Crystals of space group Immm: formation energy, density and mean nearest-neighbour distance

Calculations with PBE in CP2K 2026.2 gave the formation energy, density and mean nearest-neighbour distance of 11 crystals of space group Immm. The table below shows the results.

| crystal | formation energy (eV/atom) | density (g/cm³) | mean nearest-neighbour distance (Å) |
|---|---|---|---|
| Ca2CuO3 | -2.17 | 4.1 | 2.07 |
| Co2NiSi6 | -0.39 | 4.9 | 2.31 |
| Co2RuSi6 | -0.32 | 5.3 | 2.34 |
| Sc3In2N5 | -1.03 | 5.9 | 2.27 |
| Y2Ga3N5 | -0.60 | 6.3 | 2.20 |
| Ni2IrSi6 | -0.42 | 6.3 | 2.36 |
| HfNb3O8 | -2.70 | 6.6 | 2.06 |
| CdPb2Se3 | -0.54 | 7.5 | 2.95 |
| Hf3TiO8 | -3.43 | 8.2 | 2.02 |
| Hf2NbWO8 | -2.77 | 8.7 | 2.03 |
| PdW2B2 | -0.19 | 14.4 | 2.07 |

PdW2B2 has the highest formation energy in the table (-0.19 eV/atom). The lowest belongs to Hf3TiO8 (-3.43 eV/atom). Most crystals with a larger mean nearest-neighbour distance also show a higher formation energy. The tendency does not hold for CdPb2Se3 and PdW2B2. The mean nearest-neighbour distance of CdPb2Se3 is larger: 2.95 Å against 2.07 Å. But its formation energy is lower: -0.54 eV/atom against -0.19 eV/atom. A similar mean nearest-neighbour distance does not mean a similar formation energy. HfNb3O8 and PdW2B2 have a mean nearest-neighbour distance of 2.06 Å and 2.07 Å, but a formation energy of -2.70 eV/atom and -0.19 eV/atom.